Take 12 crystals that contain oxygen. Their band gaps were worked out with WC in GPAW, and that is what the table shows. The geometries used here come from an earlier relaxation with r2SCAN. The mean atomic mass column is different from the others, since it comes straight from the formula rather than from any calculation.

| crystal | mean atomic mass (u) | band gap (eV) |
|---|---|---|
| TaBi2SbO8 (P2/c) | 70.72 | 2.5 |
| GeSn3O8 (Pmmm) | 46.40 | 0.8 |
| HfTi3O8 (I-42m) | 37.51 | 2.5 |
| LuTa2AlO8 (P2) | 57.65 | 3.6 |
| SnSiO4 (Pmmm) | 35.13 | 1.5 |
| LuGaO3 (P6_3cm) | 58.54 | 2.7 |
| Ca2CuCl2O2 (I4/mmm) | 35.23 | 0.0 |
| TiO2 (rutile) | 26.62 | 1.8 |
| ScNbSiGeO8 (I-4m2) | 30.55 | 3.0 |
| Ba2CdGeO5 (Pmm2) | 59.97 | 0.0 |
| W2MoO9 (P4/mmm) | 50.64 | 0.0 |
| CrOsO6 (P4/mbm) | 42.28 | 0.0 |

Sorting by band gap leaves the mean atomic masses scattered, so for this set there is no clear link between them. Some of these crystals exist only on paper, and calculations of this kind don't show whether all of them can be made.